A data brief on films with (010) faces that contain oxygen: electron affinity, ionisation energy and band gap

Listed here are 8 films with (010) faces that contain oxygen together with their electron affinity, ionisation energy and band gap. The values come from revPBE calculations run in GPAW 26.7.0. Structural relaxation was done beforehand, with PBE.

```
crystal       crystal structure                    film  electron affinity (eV)  ionisation energy (eV)  band gap (eV)
ZrO2(010)                P2_1/c                  10.5 Å                    1.53                   3.579          2.052
Zr2HfO6(010)                  –  8 Å, Hf at the surface                    1.75                   3.701          1.947
Zr2TiO6(010)                  –  8 Å, Ti at the surface                    2.56                   4.902          2.344
ZrTiO4(010)            P2_12_12                  10.3 Å                    3.75                   6.598          2.849
Zr2SnO6(010)                  –  8 Å, Sn at the surface                    3.99                   5.714          1.724
Ta2O5(010)                 Pmmn                  13.1 Å                    4.59                   5.477          0.884
TiSiO4(010)                Cmmm                  12.7 Å                    6.30                   7.495          1.194
TiGeO4(010)                Cmmm                  16.3 Å                    6.38                   7.470          1.094
```

In most cases, a crystal whose electron affinity is larger has a smaller band gap. For ZrTiO4(010) and ZrO2(010), the relation is reversed. The electron affinity of ZrTiO4(010) is larger (3.75 eV against 1.53 eV), but its band gap is larger (2.849 eV against 2.052 eV). The mean band gap is 2.183 eV among the 5 crystals that contain zirconium and 1.057 eV among those that do not.